For this exercise, the interlayer binding energy and mean nearest-neighbour distance of 11 sheets that contain selenium were calculated with PET-MAD-S 1.6+D3(BJ), using UPET, and collected in the table below.

```
crystal                             form  binding energy of the two layers (J/m²)  mean nearest-neighbour distance (Å)
Sb2TeSe2            parallel, Se over Te                                     0.20                                 2.90
HfSeS                parallel, S over Se                                     0.23                                 2.58
GaInSe2    turned 180°, Se over a hollow                                     0.28                                 2.56
Ga2TeSe       parallel, Se over a hollow                                     0.28                                 2.50
SnSe2      parallel, Se over a deeper Se                                     0.28                                 2.71
InSe       turned 180°, Se over a hollow                                     0.29                                 2.64
WTeSe            turned 180°, Te over Se                                     0.30                                 2.60
In2SeS           turned 180°, Se over In                                     0.30                                 2.58
WSe2             turned 180°, Se over Se                                     0.30                                 2.53
BiSbTeSe2           parallel, Se over Sb                                     0.32                                 2.89
MoTeSe        parallel, Se over a hollow                                     0.43                                 2.60
```

Sorting the crystals by interlayer binding energy left their mean nearest-neighbour distance values in no recognisable order.